## Table of lattice parameter a and Poisson's ratio for crystals of space group P-4m2 that contain nickel

SevenNet-0 calculations in SevenNet give the lattice parameter a and Poisson's ratio of the 6 crystals of space group P-4m2 that contain nickel listed here.

| crystal | a (Å) | Poisson's ratio |
|---|---|---|
| Fe3Co2Ni7 | 3.559 | 0.3597 |
| Ni2CuAg3Sn2 | 4.151 | 0.4323 |
| NbV5Ni2 | 4.686 | 0.3713 |
| MnFeCo3Ni3 | 3.540 | 0.3312 |
| Nb5VNi2 | 5.087 | 0.3966 |
| FeCo3Ni3Pd | 3.567 | 0.3714 |

As a rule, where the Poisson's ratio is higher, the lattice parameter a is larger too. Against this tendency, Ni2CuAg3Sn2 has a higher Poisson's ratio than NbV5Ni2 (0.4323 against 0.3713) and yet a smaller lattice parameter a (4.151 Å against 4.686 Å). For NbV5Ni2, Poisson's ratio 0.3713 and lattice parameter a 4.686 Å, for FeCo3Ni3Pd, 0.3714 and 3.567 Å: close in Poisson's ratio, clearly apart in lattice parameter a. At 5.087 Å, the lattice parameter a of Nb5VNi2 is the largest in the table. At 3.540 Å, that of MnFeCo3Ni3 is the smallest.